All 9 films with (110) faces in the table were calculated in the unnamed plane-wave code with PBE, and the density of states near the Fermi level and work function given are the resulting values.

\begin{tabular}{lrrrr}
\hline
crystal & crystal structure & film & DOS within 0.2 eV of the Fermi level (states/eV per atom) & work function (eV) \\
\hline
Tl2WCl6(110) & Fm-3m & 10.7 Å & 1.283 & 4.641 \\
TiAl(110) & – & 8 Å, Al at the surface & 1.115 & 4.045 \\
CrCo2Si(110) & Heusler & 6.0 Å & 1.068 & 4.701 \\
AgSe(110) & zinc blende & 10.5 Å & 0.928 & 5.790 \\
WMoN(110) & Imma & 4.5 Å & 0.918 & 4.173 \\
NbN(110) & zinc blende & 10.1 Å & 0.611 & 4.223 \\
TiH2(110) & – & 8 Å, Ti at the surface & 0.504 & 3.169 \\
Lu2Ti3H10(110) & – & 8 Å, Lu at the surface & 0.442 & 2.777 \\
LaC2(110) & I4/mmm & 16.8 Å & 0.359 & 2.373 \\
\hline
\end{tabular}

The density of states near the Fermi level ranges from 0.359 states/eV per atom for LaC2(110) up to 1.283 states/eV per atom for Tl2WCl6(110). There is a general tendency here: where the density of states near the Fermi level is higher, the work function is usually larger as well.

One exception is Tl2WCl6(110) against AgSe(110): Tl2WCl6(110) has the higher density of states near the Fermi level (1.283 states/eV per atom against 0.928 states/eV per atom), yet its work function is smaller, at 4.641 eV compared with 5.790 eV. Another counter-example: although TiAl(110) has a higher density of states near the Fermi level than NbN(110) (1.115 states/eV per atom and 0.611 states/eV per atom respectively), its work function is smaller, at 4.045 eV compared with 4.223 eV. The density of states near the Fermi level of AgSe(110) and of WMoN(110) is nearly identical, at 0.928 states/eV per atom and 0.918 states/eV per atom, yet the work function is 5.790 eV for AgSe(110) and 4.173 eV for WMoN(110).